We calculated the mean nearest-neighbour distance, lattice parameter c and band gap for 8 crystals of space group I-42d that contain selenium and collected the results in the table below. The method was WC, and the program was GPAW.

```
crystal  mean nearest-neighbour distance (Å)  c (Å)  band gap (eV)
LiInSe2                                2.554  11.66            1.6
GaAuSe2                                2.485  11.33            0.0
GaAgSe2                                2.478  11.14            0.2
AlAgSe2                                2.456  11.03            1.0
LiGaSe2                                2.451  10.79            2.1
LiAlSe2                                2.436  10.68            2.9
GeSe2                                  2.380   9.69            1.2
SiSe2                                  2.295   9.09            2.2
```

The lattice parameter c was largest for LiInSe2 at 11.66 Å and smallest for SiSe2 at 9.09 Å. The order of the crystals by lattice parameter c matched their order by mean nearest-neighbour distance exactly. In the series LiAlSe2 10.68 Å, LiGaSe2 10.79 Å, LiInSe2 11.66 Å, only one element changed, each time to the next one down the same group. Each step raised the lattice parameter c.